I calculated the minimum direct gap and ionisation energy of 12 films that contain oxygen with r2SCAN+D3(BJ) in the unnamed plane-wave code and list the results in the table below. All structures were relaxed with r2SCAN prior to the calculations reported here.

| crystal | crystal structure | film | minimum direct gap (eV) | ionisation energy (eV) |
|---|---|---|---|---|
| La3LuO6(010) | Cm | 7.7 Å | 3.235 | 4.22 |
| KSbO3(10-11) | R-3 | 9.1 Å | 3.176 | 4.91 |
| Sr2HfSiO6(110) | Fm-3m | 8.2 Å | 1.624 | 5.32 |
| Sr2GaSbO6(100) | I4/m | 11.0 Å | 1.594 | 6.25 |
| SrBiClO2(100) | Cmcm | 5.7 Å | 2.859 | 6.37 |
| SrBiIO2(100) | Cmcm | 5.9 Å | 3.144 | 6.56 |
| LuGaO3(11-20) | R3c | 10.8 Å | 3.381 | 6.86 |
| Al2Ga2GeO8(001) | C2/m | 15.2 Å | 2.159 | 6.99 |
| Ga2O3(001) | C2/m | 5.6 Å | 2.059 | 7.06 |
| CdSnO3(11-20) | R-3 | 8.2 Å | 1.710 | 7.07 |
| NbAlO4(010) | Pbcn | 16.9 Å | 3.144 | 7.08 |
| ZrTiO4(110) | C2/m | 11.0 Å | 3.729 | 7.33 |

At the upper end of the ionisation energy values lies ZrTiO4(110) with 7.33 eV. At the lower end lies La3LuO6(010) with 4.22 eV. No consistent trend links the ionisation energy to the minimum direct gap among these crystals. I find a similar ionisation energy for CdSnO3(11-20) and NbAlO4(010), 7.07 eV against 7.08 eV, while the minimum direct gap separates them clearly, 1.710 eV against 3.144 eV.